**Table of calculated reflectance at 589 nm, mean nearest-neighbour distance, refractive index at 193 nm and extinction coefficient at 589 nm: crystals of three elements**

Using VASP with r2SCAN+rVV10, we calculated the reflectance at 589 nm, mean nearest-neighbour distance, refractive index at 193 nm and extinction coefficient at 589 nm of 9 crystals of three elements. The table summarizes the values.

\begin{tabular}{lrrrrr}
\hline
crystal & structure & reflectance at 589 nm (\%) & mean nearest-neighbour distance (Å) & refractive index at 193 nm & extinction coefficient at 589 nm \\
\hline
GeSnO3 & R-3 & 14.1 & 1.9951 & 1.84 & 0.00 \\
GeSn3O6 & R3 & 14.5 & 2.0291 & 1.83 & 0.00 \\
KCdF3 & cubic perovskite & 3.7 & 2.3711 & 1.74 & 0.00 \\
BiFeO3 & P4mm & 26.0 & 1.9835 & 2.08 & 0.07 \\
CdHgS2 & P4/mmm & 29.8 & 2.7346 & 1.33 & 0.23 \\
Sc2Ge2O5 & P-3m1 & 22.3 & 2.1948 & 1.86 & 0.36 \\
Ga2PN & Amm2 & 28.8 & 1.9495 & 1.86 & 0.45 \\
PdGeTe3 & C2/m & 47.7 & 2.6077 & 1.57 & 2.53 \\
ZnGeSe & P3m1 & 68.9 & 2.6479 & 1.00 & 4.74 \\
\hline
\end{tabular}

The extinction coefficient at 589 nm and the reflectance at 589 nm mostly move in the same direction. A crystal with a higher extinction coefficient at 589 nm usually also has a higher reflectance at 589 nm. Comparing Sc2Ge2O5 with BiFeO3 shows an exception. The extinction coefficient at 589 nm of Sc2Ge2O5 is higher (0.36 against 0.07), while its reflectance at 589 nm is lower (22.3 % against 26.0 %). Splitting the table by whether the crystals contain oxygen gives 4 crystals with a mean extinction coefficient at 589 nm of 0.11, and a mean of 1.59 for the rest.